### Point defects in crystals that contain magnesium: gap between filled and empty levels, defect formation energy and maximum shift of a host atom

All values in the table are calculated results: the gap between filled and empty levels, defect formation energy and maximum shift of a host atom of 11 point defects in crystals that contain magnesium, obtained with r2SCAN in VASP 6.6.1.

| crystal | crystal structure | defect | gap between filled and empty levels (eV) | defect formation energy (eV) | max. shift of a host atom (Å) |
|---|---|---|---|---|---|
| MgZn3O4 | Pmm2 | O vacancy (next to 2 Mg and 2 Zn), cell of 31 atoms | 2.214 | 5.21 | 0.26 |
| Mg3Zn3SeS5 | P3m1 | S vacancy (site 3 of 5), cell of 35 atoms | 2.054 | 4.71 | 0.27 |
| Mg8TeSe3S4 | P3m1 | S vacancy (site 3 of 4), cell of 47 atoms | 1.951 | 4.91 | 0.33 |
| MgIn2S4 | spinel | S interstitial, cell of 29 atoms | 1.243 | 1.67 | 0.88 |
| MgZn2CdO4 | Pm | Cd-on-Mg antisite, cell of 32 atoms | 1.042 | 3.41 | 0.23 |
| MgV2O6 | C2/m | O vacancy (3-fold site), cell of 26 atoms | 0.377 | 4.47 | 0.26 |
| MgSiN2 | Pna2_1 | Mg vacancy, cell of 31 atoms | 0.151 | 6.54 | 0.25 |
| MgSnN2 | R3m | Mg-on-Sn antisite, cell of 28 atoms | 0.147 | 0.23 | 0.10 |
| MgSiO3 | R3c | Mg vacancy, cell of 39 atoms | 0.041 | 8.96 | 0.17 |
| Mg3ZnS3O | Amm2 | Zn vacancy, cell of 31 atoms | 0.000 | 3.80 | 0.23 |
| MgZn5Te3S3 | P3m1 | Zn-on-Te antisite (site 3 of 3), cell of 36 atoms | 0.000 | 3.66 | 0.15 |

- The maximum shift of a host atom ranges from 0.10 Å for the Mg-on-Sn antisite in MgSnN2 up to 0.88 Å for the S interstitial in MgIn2S4.
- When we compare the gap between filled and empty levels with the maximum shift of a host atom, we see that a larger gap between filled and empty levels usually comes with a larger maximum shift of a host atom.
- This does not hold for the O vacancy in MgZn3O4 and the S interstitial in MgIn2S4, though: the gap between filled and empty levels of the O vacancy in MgZn3O4 is larger (2.214 eV compared with 1.243 eV), yet its maximum shift of a host atom is smaller than that of the S interstitial in MgIn2S4 (0.26 Å compared with 0.88 Å).

We consider neutral defects only, with energies taken relative to the pure elements as the source and sink of atoms.